Table of densities, calculated with PBE in VASP, covering 10 crystals of space group P6mm. Mean atomic mass comes straight from the formula, not from the calculations.

\begin{tabular}{lrr}
\hline
crystal & density (g/cm³) & mean atomic mass (u) \\
\hline
MgSi3N2 & 2.273 & 22.76 \\
ZnBe4Te & 4.097 & 38.17 \\
In3SbTe2 & 6.193 & 120.24 \\
Ti2PtTe3 & 7.883 & 112.27 \\
Si2Bi2Se & 6.570 & 110.62 \\
Ca2Ta3O & 7.180 & 106.50 \\
AlB3P4 & 2.801 & 22.91 \\
Mg3CdS2 & 3.106 & 41.57 \\
HfNbSe4 & 5.895 & 97.88 \\
K3TeH & 1.479 & 49.18 \\
\hline
\end{tabular}

In crystals whose mean atomic mass is higher, the density is mostly higher. The trend fails for In3SbTe2 and Ca2Ta3O. Although the mean atomic mass of In3SbTe2 is higher (120.24 u, against 106.50 u), its density is lower, at 6.193 g/cm³ against 7.180 g/cm³. Why In3SbTe2 is less dense than Ca2Ta3O despite its heavier atoms: each atom takes up more space (32.2 Å³ against 24.6 Å³). Since density is mass over volume per atom, that accounts for it. The highest density in the table is that of Ti2PtTe3 (7.883 g/cm³), the lowest that of K3TeH (1.479 g/cm³).